I ran rVV10 calculations in the unnamed code for 12 crystals of space group Pm that contain sulfur, and the table gives their volume per atom, density and band gap. The mean atomic mass in the table is not a result of the calculations. It follows from the formula of each crystal.

| crystal | volume per atom (Å³) | density (g/cm³) | band gap (eV) | mean atomic mass (u) |
|---|---|---|---|---|
| ZrTiS6 | 20.3 | 3.39 | 0.7 | 41.43 |
| ZrTiSe3S3 | 21.9 | 4.48 | 0.4 | 59.02 |
| Ga4Se3S | 24.8 | 4.58 | 0.5 | 68.48 |
| CdSn5S6 | 25.1 | 4.95 | 0.6 | 74.86 |
| VMo3Te2S6 | 20.7 | 5.27 | 0.0 | 65.53 |
| Mo2SeS3 | 19.2 | 5.29 | 0.8 | 61.18 |
| Sn4TeSeS2 | 29.1 | 5.32 | 0.5 | 93.19 |
| Sn4Se3S | 28.1 | 5.49 | 0.7 | 92.98 |
| VMo3Te4S4 | 22.2 | 6.09 | 0.0 | 81.45 |
| Bi2Sb2Te3S3 | 30.7 | 6.17 | 0.0 | 114.05 |
| In2Bi2Te3S3 | 29.9 | 6.26 | 0.3 | 112.66 |
| Pb4SO3 | 23.0 | 8.21 | 1.3 | 113.61 |

The volume per atom is largest for Bi2Sb2Te3S3 (30.7 Å³) and smallest for Mo2SeS3 (19.2 Å³). The volume per atom and the mean atomic mass tend to move together in this set: crystals with a larger volume per atom usually have a higher mean atomic mass. An exception to this is Sn4Se3S. Its volume per atom (28.1 Å³) is larger than that of Pb4SO3 (23.0 Å³), yet its mean atomic mass (92.98 u) is lower than the 113.61 u of Pb4SO3. I found a further exception in Ga4Se3S and VMo3Te4S4. The volume per atom of Ga4Se3S is larger (24.8 Å³ versus 22.2 Å³ for VMo3Te4S4), but its mean atomic mass is lower than that of VMo3Te4S4 (68.48 u versus 81.45 u). The 3 crystals that contain molybdenum have a mean volume per atom of 20.7 Å³, the others a mean of 25.9 Å³. Not all of these crystals are known to be makeable, and some exist only on paper. Calculations like these do not settle that.